The following table gives calculated change in volume per atom and distance to the site's neighbours for 13 point defects in crystals that contain tin. The calculations used r2SCAN and were carried out with the unnamed code.

| crystal | crystal structure | defect | change in volume (%) | mean distance to neighbours (Å) |
|---|---|---|---|---|
| Si8Ge3Sn | Cm | B-doped, cell of 24 atoms | -3.6 | 2.118 |
| Ge3Sn | Pmn2_1 | Al-doped, cell of 32 atoms | -1.5 | 2.475 |
| Si5Sn3 | Amm2 | In-doped, cell of 32 atoms | -0.3 | 2.634 |
| SiGe3Sn2 | P3m1 | 12.5% In | -0.3 | 2.603 |
| Si2Ge3Sn | Cm | 4.17% P | -0.1 | 2.458 |
| Au5Sn | R32 | 5% Ga | 0.1 | 2.947 |
| CdSnTe3 | R3m | 14.3% Sb | 0.2 | 3.111 |
| CdAg2SnSe2S2 | Fmm2 | As-doped, cell of 32 atoms | 0.4 | 2.568 |
| ScAuSn | half-Heusler | Cd-doped, cell of 48 atoms | 0.6 | 2.865 |
| V3Sn | Pm-3n | 8.33% Mo | 0.8 | 2.877 |
| CuAgHgSnS4 | I-4 | Mn-doped, cell of 64 atoms | 1.1 | 2.403 |
| La3SnO3 | C2/m | Se-doped, cell of 28 atoms | 3.6 | 2.904 |
| Si3Ge2SnN8 | Pm | Hf-doped, cell of 28 atoms | 5.0 | 2.009 |

These data do not suggest a clear dependence of the change in volume per atom on the distance to the site's neighbours. Hf-doped Si3Ge2SnN8 shows the largest change in volume per atom in the set, 5.0 %, while B-doped Si8Ge3Sn shows the smallest, -3.6 %.